**Defect formation energy and maximum shift of a host atom for a set of hydrogen interstitials**

Listed below are 15 hydrogen interstitials with their defect formation energy and maximum shift of a host atom. These are calculated values, obtained with PET-OMAD-S in UPET.

| crystal | crystal structure | defect | defect formation energy (eV) | max. shift of a host atom (Å) |
|---|---|---|---|---|
| Si2Ge7Sn5 | R3m | H interstitial, cell of 43 atoms | 0.931 | 1.96 |
| Zn2Cd4SeS5 | Cm | H interstitial, cell of 25 atoms | 1.337 | 0.69 |
| SiGe2Sn | Pmm2 | H interstitial, cell of 33 atoms | 0.937 | 0.51 |
| SiO2 | P3_221 | H interstitial, cell of 28 atoms | 1.455 | 0.50 |
| GeO2 | P4_12_12 | H interstitial, cell of 25 atoms | 0.752 | 0.41 |
| AuPd2Te6 | P-31m | H interstitial, cell of 28 atoms | 0.713 | 0.37 |
| ZrN | rock salt | H interstitial, cell of 33 atoms | 1.275 | 0.12 |
| SiC | zinc blende | H interstitial, cell of 55 atoms | 1.584 | 0.12 |
| YTi2Ga4 | I4/mmm | H interstitial, cell of 29 atoms | -0.440 | 0.10 |
| SrPd2Ge2 | I4/mmm | H interstitial, cell of 26 atoms | 0.180 | 0.10 |
| NbW2 | I4/mmm | H interstitial, −1.6% biaxial strain in the (001) plane, cell of 28 atoms | 0.108 | 0.09 |
| Nb2AlC | P6_3/mmc | H interstitial, cell of 33 atoms | 0.006 | 0.07 |
| W7Mo | C2/m | H interstitial, cell of 33 atoms | 0.719 | 0.07 |
| Na2H | CdI2 type | H interstitial, cell of 28 atoms | -0.044 | 0.06 |
| TiB | Pnma | H interstitial, cell of 33 atoms | -0.524 | 0.03 |

The maximum shift of a host atom ranges from 0.03 Å for the H interstitial in TiB to 1.96 Å for the H interstitial in Si2Ge7Sn5. There is a general tendency for the maximum shift of a host atom to be larger where the defect formation energy is higher. For the H interstitial in SiC and the H interstitial in Si2Ge7Sn5 the tendency is reversed. The defect formation energy is 1.584 eV for the H interstitial in SiC and 0.931 eV for the H interstitial in Si2Ge7Sn5, while the maximum shift of a host atom is 0.12 Å and 1.96 Å, so that the maximum shift of a host atom of the H interstitial in SiC is smaller despite its higher defect formation energy. Comparing the H interstitial in W7Mo with the H interstitial in YTi2Ga4 gives a further counterexample: the defect formation energy is 0.719 eV for the H interstitial in W7Mo and -0.440 eV for the H interstitial in YTi2Ga4, whereas the maximum shift of a host atom is 0.07 Å for the H interstitial in W7Mo and 0.10 Å for the H interstitial in YTi2Ga4, so the maximum shift of a host atom of the H interstitial in W7Mo is smaller despite its higher defect formation energy. Of the crystals in the table, 4 contain silicon. Their mean maximum shift of a host atom is 0.77 Å, while that of the others is 0.19 Å. All defects considered here are neutral. Their energies are given for atoms exchanged with the pure elements.